**Calculated mean nearest-neighbour distance and density of crystals of space group F-43m**

The table below lists the mean nearest-neighbour distance and density of 13 crystals of space group F-43m, calculated with CHGNet 0.3.0 in the chgnet package. Mean atomic masses were obtained from the formulas, not from the calculations.

```
crystal,mean atomic mass (u),mean nearest-neighbour distance (Å),density (g/cm³)
Mn2CoGe,60,2.49,8.5
BaLaPbPO6,61,2.06,7.2
BaNaHfBiO6,64,2.26,7.2
TiAlNi4,52,2.48,7.0
TiV4Mo,58,2.62,6.7
ZnGa4CdO8,42,2.03,6.1
BaNaNbBiO6,56,2.23,6.1
Li2InPd,59,2.78,5.9
MgCdCo4O8,36,1.96,5.7
ZnFe4GeO8,35,1.94,5.2
TiNi4SiO8,31,1.84,5.1
Mg4TiSnO8,28,1.97,4.1
V4GaS8,41,2.30,3.8
```

At 2.78 Å, the mean nearest-neighbour distance of Li2InPd is the largest in the table, while TiNi4SiO8 has the smallest, 1.84 Å. In general, a higher mean atomic mass goes with a larger mean nearest-neighbour distance in this table, though not in every case. For BaLaPbPO6 and TiAlNi4, the tendency is reversed. Although BaLaPbPO6 has the higher mean atomic mass (61 u against 52 u), its mean nearest-neighbour distance of 2.06 Å is smaller than that of TiAlNi4, 2.48 Å. An exception of the same kind is BaNaHfBiO6 compared with TiV4Mo. Here BaNaHfBiO6 has the higher mean atomic mass (64 u against 58 u for TiV4Mo), and its mean nearest-neighbour distance is nevertheless smaller (2.26 Å against 2.62 Å).